## Computed formation energy, mean nearest-neighbour distance and density for crystals of four elements

Calculated with PBE+D3(BJ) in VASP 6.6.1, the formation energy, mean nearest-neighbour distance and density of 17 crystals of four elements are collected in the table below. Mean atomic masses in the table follow directly from the formulas and are not results of the calculations.

| crystal | formation energy (eV/atom) | mean nearest-neighbour distance (Å) | mean atomic mass (u) | density (g/cm³) |
|---|---|---|---|---|
| AlGaBAs3 (P6_3mc) | 0.17 | 2.3034 | 55 | 5.152 |
| GeSn2Pb3P6 (P31m) | 0.12 | 2.4812 | 93 | 5.337 |
| Cs2Zn3SeN2 (P6/mmm) | -0.12 | 2.4436 | 71 | 4.031 |
| InSb3Te4Se2 (Pm) | -0.21 | 2.9151 | 115 | 6.535 |
| Re3WSe5S3 (Pm) | -0.37 | 2.4516 | 103 | 9.095 |
| W2Sn2SeS7 (Cm) | -0.39 | 2.4465 | 76 | 6.075 |
| AlAgPCl (R3m) | -0.41 | 2.5337 | 50 | 4.410 |
| Mo4Te3SeS4 (Cm) | -0.64 | 2.4909 | 81 | 6.700 |
| SrPbAsI (Pmm2) | -0.69 | 2.9424 | 124 | 4.550 |
| Nb2TeSeS2 (P3m1) | -0.88 | 2.5630 | 76 | 6.079 |
| ZrHfAs2Br2 (P2/m) | -0.92 | 2.6735 | 97 | 6.755 |
| YTaSe2S4 (Pm) | -1.04 | 2.3840 | 70 | 5.430 |
| TaNbMo2S8 (P-6m2) | -1.07 | 2.4320 | 60 | 5.560 |
| ZrHfTiSe6 (R3) | -1.25 | 2.5972 | 88 | 6.342 |
| ZrHfTi2S8 (P2/m) | -1.52 | 2.4497 | 52 | 4.327 |
| HfTi3N4Cl4 (Cmm2) | -1.70 | 2.1582 | 43 | 4.188 |
| Ca3AsPO8 (R3m) | -2.65 | 1.7801 | 27 | 3.731 |

Crystals with a larger mean nearest-neighbour distance mostly have a higher mean atomic mass as well. The tendency does not hold for AlAgPCl and Cs2Zn3SeN2. Of the two, AlAgPCl has the larger mean nearest-neighbour distance (2.5337 Å against 2.4436 Å), while its mean atomic mass is lower: 50 u against 71 u. These results do not show whether each crystal can be made. Some are known only on paper.